## Calculated density, mean nearest-neighbour distance and formation energy of crystals of three elements

In the table that follows, 11 crystals of three elements are listed together with their density, mean nearest-neighbour distance and formation energy. These values were not measured but calculated, with PET-MAD-S 1.6+D3(BJ) in UPET. No calculation was needed for the mean atomic mass, which was obtained from the formula of each crystal.

| crystal | structure | mean atomic mass (u) | density (g/cm³) | mean nearest-neighbour distance (Å) | formation energy (eV/atom) |
|---|---|---|---|---|---|
| ZnSnN2 | P3m1 | 53 | 6.6 | 2.03 | -0.066 |
| CdHgI4 | C2/m | 137 | 6.3 | 3.00 | -0.760 |
| Sb2Te2Se | R-3m | 116 | 6.2 | 2.98 | -0.218 |
| AlAuF4 | Cmmm | 50 | 6.1 | 1.90 | -2.613 |
| InAgSe2 | I-42d | 95 | 5.7 | 2.61 | -0.504 |
| Sc4GaN5 | I4/mmm | 32 | 4.9 | 2.17 | -1.878 |
| Sn2SeS3 | Pmc2_1 | 69 | 4.8 | 2.59 | -0.555 |
| Ba3CaF8 | Pm-3m | 50 | 4.7 | 2.50 | -4.230 |
| Ga3InS4 | P3m1 | 57 | 4.2 | 2.38 | -0.800 |
| AgC2N3 | Cmcm | 29 | 3.5 | 1.34 | 0.330 |
| K2AgP | Cmcm | 54 | 3.3 | 2.88 | -0.464 |

Of all the crystals listed, CdHgI4 had the largest mean nearest-neighbour distance and AgC2N3 the smallest. Crystals with a larger mean nearest-neighbour distance tended to have a higher mean atomic mass as well. One exception was K2AgP: its mean nearest-neighbour distance was larger than that of Sn2SeS3 (2.88 Å against 2.59 Å), yet its mean atomic mass, 54 u, was lower than the 69 u of Sn2SeS3.